For 6 crystals that contain platinum, we calculated the density and volume per atom with revPBE, using VASP. The results are collected in the table that follows. One column is different in kind: the mean atomic mass is simply worked out from the formula of each crystal.

```
crystal	structure	mean atomic mass (u)	density (g/cm³)	volume per atom (Å³)
PtTe2	CdI2 type	150.1	9.2	27.02
YPt	rock salt	142.0	9.6	24.44
PtSe	WC type	137.0	11.6	19.56
FePt	P4/mmm	125.5	14.6	14.24
CuPt	P4/nmm	129.3	15.2	14.10
PdPt	R-3m	150.8	16.0	15.63
```

On the whole, the volume per atom and the density move in opposite directions: where the volume per atom is larger, the density is usually lower. Compare PdPt and FePt: the volume per atom is larger for PdPt (15.63 Å³, against 14.24 Å³), while the density is higher (16.0 g/cm³, against 14.6 g/cm³). A larger volume per atom would normally point to a lower density, but PdPt is denser than FePt all the same. Its heavier atoms, averaging 150.8 u rather than 125.5 u, are what tip the balance. Of all the crystals in the table, PtTe2 has the largest volume per atom, at 27.02 Å³, and CuPt has the smallest, at 14.10 Å³.